### Calculated surface energy and work function for films that contain carbon

We use VASP 6.6.1 with PBE to calculate the surface energy and work function of 8 films that contain carbon. The table shows the results.

| crystal | crystal structure | film | surface energy (J/m²) | work function (eV) |
|---|---|---|---|---|
| TiTaAlC(11-20) | R3m | 4.6 Å | 2.46 | 3.801 |
| TaNbVC3(010) | Imm2 | 6.6 Å | 1.37 | 3.689 |
| Ta5NbC6(010) | C2/m | 4.8 Å | 3.40 | 4.186 |
| TiTa2NbC4(11-20) | R3m | 4.7 Å | 3.43 | 4.019 |
| Hf2Ti2CN3(11-20) | R-3m | 7.8 Å | 2.82 | 3.309 |
| V2AlC(10-10) | P6_3/mmc | 5.0 Å | 2.78 | 4.275 |
| HfNbCN(110) | P4/mmm | 6.7 Å | 1.49 | 2.998 |
| Hf3CN2(001) | I4/mmm | 13.8 Å | 1.24 | 2.381 |

- The largest work function we find is that of V2AlC(10-10), 4.275 eV, and the smallest work function is that of Hf3CN2(001), 2.381 eV.
- Crystals with a larger work function tend to have a higher surface energy as well.
- Compared with Hf2Ti2CN3(11-20), TiTaAlC(11-20) goes against the trend. It has a larger work function, 3.801 eV instead of 3.309 eV, and still its surface energy of 2.46 J/m² is lower than the 2.82 J/m² of Hf2Ti2CN3(11-20).
- Averaged over the 3 crystals that contain nitrogen, the work function is 2.896 eV. For the remaining crystals, the mean is 3.994 eV.